We start from a table of 8 point defects in crystals that contain oxygen. The columns give the maximum atomic spin moment and density of states near the Fermi level, which were obtained from WC calculations run in SIESTA 5.4.2. Before these calculations, the crystal structures had been relaxed with PBEsol.

| crystal | crystal structure | defect | max. spin moment of an atom (μB) | DOS within 0.4 eV of the Fermi level (states/eV per atom) |
|---|---|---|---|---|
| MgFe4GeO8 | F-43m | O vacancy (next to 3 Fe and 1 Mg), cell of 27 atoms | 3.848 | 0.4 |
| Ba2NbFeO6 | P4/mmm | 25% La | 3.416 | 0.2 |
| KLaTaFeO6 | P4mm | 16.7% N | 2.776 | 0.3 |
| NbVO4 | P2_1/c | O vacancy (next to 1 Nb and 2 V), cell of 35 atoms | 1.843 | 0.4 |
| Al2NiO4 | spinel | Au-doped, cell of 28 atoms | 1.704 | 0.4 |
| LiVO2 | P4/mmm | Pd-doped, cell of 32 atoms | 1.424 | 0.6 |
| CoPtO2 | R-3m | Ag-doped, cell of 28 atoms | 0.434 | 0.4 |
| NiAg2O2 | R-3m | 7.14% N | 0.399 | 0.5 |

The largest maximum atomic spin moment in the table belongs to the O vacancy in MgFe4GeO8 (3.848 μB). The smallest belongs to NiAg2O2 with 7.14% N (0.399 μB). Here the two properties run against each other: where the maximum atomic spin moment is larger, the density of states near the Fermi level is usually lower.

An exception appears with the O vacancy in MgFe4GeO8 and KLaTaFeO6 with 16.7% N. Although the O vacancy in MgFe4GeO8 has the larger maximum atomic spin moment (3.848 μB against 2.776 μB), its density of states near the Fermi level of 0.4 states/eV per atom is higher than the 0.3 states/eV per atom of KLaTaFeO6 with 16.7% N. The 3 crystals that contain iron have a mean maximum atomic spin moment of 3.347 μB. For the others, the mean is 1.161 μB.